With SIESTA, the minimum direct gaps were computed at the PBEsol level for 17 crystals that contain oxygen, which are collected in the following table. The crystal structures used here had been relaxed beforehand with PBE. Unlike the other columns, the mean atomic mass is determined by the composition alone and does not come from the calculations.

```
crystal,minimum direct gap (eV),mean atomic mass (u)
Y2O3 (R-3c),4.50,45.16
ZrHfO4 (P-4m2),4.20,55.62
SrHfO3 (I4/mcm),4.00,62.82
La3YO6 (P3m1),3.91,60.16
GaHO2 (Pnma),3.25,25.68
TaNbO5 (Pmn2_1),2.72,50.55
Ba2ZrTiO6 (Pmm2),2.70,50.97
NaLaZr2O6 (Fm-3m),2.50,44.03
CaZrTiPbO6 (F-43m),2.40,48.24
TaNbO5 (Pmm2),2.17,50.55
HfSnO4 (P2_1/c),2.15,60.20
AlBiO3 (cubic perovskite),1.87,56.79
AlGaIn2O6 (P-6m2),1.82,42.23
Al4CdSnO8 (F-43m),1.57,33.36
BiFeO3 (R3c),1.11,62.56
AlSbO3 (cubic perovskite),1.09,39.35
SnO2 (Pbcn),0.71,50.24
```

Of all entries, Y2O3 has the largest minimum direct gap, at 4.50 eV, and SnO2 the smallest, at 0.71 eV. When the crystals are ordered by mean atomic mass, the values of the minimum direct gap show no clear trend. A similar mean atomic mass does not imply a similar minimum direct gap, as seen for La3YO6 (60.16 u, 3.91 eV) and HfSnO4 (60.20 u, 2.15 eV). When the table is divided into the 3 crystals that contain tin and the rest, mean values of the minimum direct gap of 1.48 eV and 2.73 eV are found.